For 12 crystals of space group F-43m, the table gives the density of states near the Fermi level and maximum zone-centre phonon frequency without LO shift as calculated with PBE in VASP.

| crystal | DOS within 0.2 eV of the Fermi level (states/eV per atom) | max. phonon at Γ, no LO shift (cm⁻¹) |
|---|---|---|
| K2InTl | 0.26 | 123.0 |
| Mg2TlCd | 0.50 | 171.1 |
| Sc2AgSn | 1.70 | 174.5 |
| Zn2AlAg | 0.38 | 182.1 |
| YZnAlPd | 0.42 | 208.5 |
| TiTaCuRu | 0.80 | 216.1 |
| TiCoPtMo | 1.22 | 227.4 |
| MnCoNiGe | 0.92 | 251.2 |
| AlCu2Ru | 0.38 | 297.6 |
| TiAlWMo | 1.07 | 325.6 |
| LiMgCdPd | 0.37 | 334.4 |
| Li2GaRh | 0.34 | 424.0 |

Sc2AgSn has the highest density of states near the Fermi level in the table, 1.70 states/eV per atom, and K2InTl the lowest density of states near the Fermi level, 0.26 states/eV per atom. In this table, maximum zone-centre phonon frequency without LO shift and density of states near the Fermi level show no clear relation. Crystals that contain titanium (3 in the table) average 1.03 states/eV per atom in density of states near the Fermi level, the rest 0.59 states/eV per atom. With 171.1 cm⁻¹ and 174.5 cm⁻¹, Mg2TlCd and Sc2AgSn are close in maximum zone-centre phonon frequency without LO shift, while their density of states near the Fermi level is clearly apart (0.50 states/eV per atom and 1.70 states/eV per atom).